All of the numbers in the following table come from calculations with PBEsol, run in SIESTA 5.4.2. They give the maximum gap near the Fermi level and maximum atomic spin moment of 6 point defects in crystals that contain fluorine. The structures used here were not relaxed with the same method but had been relaxed beforehand with r2SCAN.

```json
[
  {"crystal": "Cs2SiF6", "crystal structure": "Fm-3m", "defect": "Cs vacancy, cell of 35 atoms", "max. gap near the Fermi level (eV)": 7.434, "max. spin moment of an atom (μB)": 0.0},
  {"crystal": "KZnF3", "crystal structure": "cubic perovskite", "defect": "F interstitial, cell of 36 atoms", "max. gap near the Fermi level (eV)": 4.405, "max. spin moment of an atom (μB)": 0.1},
  {"crystal": "Sr3AlO4F", "crystal structure": "I4/mcm", "defect": "Cd-doped, cell of 36 atoms", "max. gap near the Fermi level (eV)": 3.418, "max. spin moment of an atom (μB)": 0.2},
  {"crystal": "RbAsF6", "crystal structure": "R-3", "defect": "F vacancy, cell of 23 atoms", "max. gap near the Fermi level (eV)": 2.525, "max. spin moment of an atom (μB)": 0.4},
  {"crystal": "RbCdF3", "crystal structure": "cubic perovskite", "defect": "Ag-doped, cell of 35 atoms", "max. gap near the Fermi level (eV)": 2.225, "max. spin moment of an atom (μB)": 0.5},
  {"crystal": "MgRhF6", "crystal structure": "R-3", "defect": "Sb-doped, cell of 32 atoms", "max. gap near the Fermi level (eV)": 1.300, "max. spin moment of an atom (μB)": 0.4}
]
```

If we sort the table by maximum gap near the Fermi level, the Cs vacancy in Cs2SiF6 comes out on top with 7.434 eV, and Sb-doped MgRhF6 sits at the bottom with 1.300 eV. The maximum atomic spin moment and the maximum gap near the Fermi level generally move in opposite directions here: where the maximum atomic spin moment is larger, the maximum gap near the Fermi level is usually smaller. An exception can be found in Ag-doped RbCdF3 and Sb-doped MgRhF6. With 0.5 μB, Ag-doped RbCdF3 has a larger maximum atomic spin moment than Sb-doped MgRhF6 with 0.4 μB, yet its maximum gap near the Fermi level (2.225 eV) is larger than the maximum gap near the Fermi level of Sb-doped MgRhF6 (1.300 eV).